## Mean nearest-neighbour distance, longitudinal speed of sound and shear modulus for a set of crystals of space group Cm

The values in the table below are the mean nearest-neighbour distance, longitudinal speed of sound and shear modulus of 14 crystals of space group Cm, calculated with MACE-MPA-0 using MACE.

```
crystal      mean nearest-neighbour distance (Å)  longitudinal speed of sound (km/s)  shear modulus (GPa)
La2Al6AuPt                                2.6431                                 4.7                   46
FeCoPd2                                   2.5512                                 4.9                   57
Nb4AsP3                                   2.5320                                 7.0                  104
AlGa2BSb4                                 2.4997                                 4.2                   25
Si3GeSn2                                  2.4755                                 4.8                   26
Zn4Hg4Se3S5                               2.4409                                 3.6                   19
TaNbC2                                    2.2591                                 6.4                   84
Ta3Nb4VC8                                 2.2215                                 6.5                   80
Si5Ge3C2                                  2.1058                                 6.0                   36
Zn6TeSO4                                  2.0969                                 4.8                   31
MgZn3Cd2O6                                2.0287                                 5.2                   30
MgZn3CdO5                                 2.0174                                 5.6                   36
MgZn2CuO4                                 1.9795                                 5.8                   33
Sc2NbSbO8                                 1.9644                                 7.2                   53
```

The highest longitudinal speed of sound belongs to Sc2NbSbO8 and the lowest longitudinal speed of sound belongs to Zn4Hg4Se3S5, with values of 7.2 km/s and 3.6 km/s. The shear modulus and the longitudinal speed of sound broadly go together here, so that a higher shear modulus usually comes with a higher longitudinal speed of sound. La2Al6AuPt and MgZn3Cd2O6 go against the trend. With a shear modulus of 46 GPa, La2Al6AuPt lies above MgZn3Cd2O6 at 30 GPa, while its longitudinal speed of sound is lower, at 4.7 km/s against 5.2 km/s. Averaged over the 4 crystals that contain niobium, the longitudinal speed of sound is 6.8 km/s, compared with 5.0 km/s for the rest.